## Calculated distance to the site's neighbours and maximum gap near the Fermi level of point defects in crystals that contain tungsten

Calculations with GFN1-xTB in tblite 0.8.0 give the distance to the site's neighbours and maximum gap near the Fermi level of 7 point defects in crystals that contain tungsten, collected in the table.

| crystal | crystal structure | defect | mean distance to neighbours (Å) | max. gap near the Fermi level (eV) |
|---|---|---|---|---|
| WSe2 | – | P-doped, sheet, cell of 36 atoms | 2.46 | 1.98 |
| WMoSeS3 | P3m1 | Ta-doped, cell of 24 atoms | 2.44 | 1.12 |
| W2SeS3 | P-3m1 | 16.7% As | 2.53 | 0.44 |
| W2Se3S | – | 16.7% As, sheet | 2.51 | 1.94 |
| WMoSe4 | Pmma | S-doped, cell of 24 atoms | 2.45 | 1.21 |
| WS2 | R3m | Mo-doped, cell of 48 atoms | 2.44 | 1.76 |
| W3Se2S4 | – | 12.5% Sb, sheet | 2.71 | 1.69 |

The data give no clear link between the maximum gap near the Fermi level and the distance to the site's neighbours.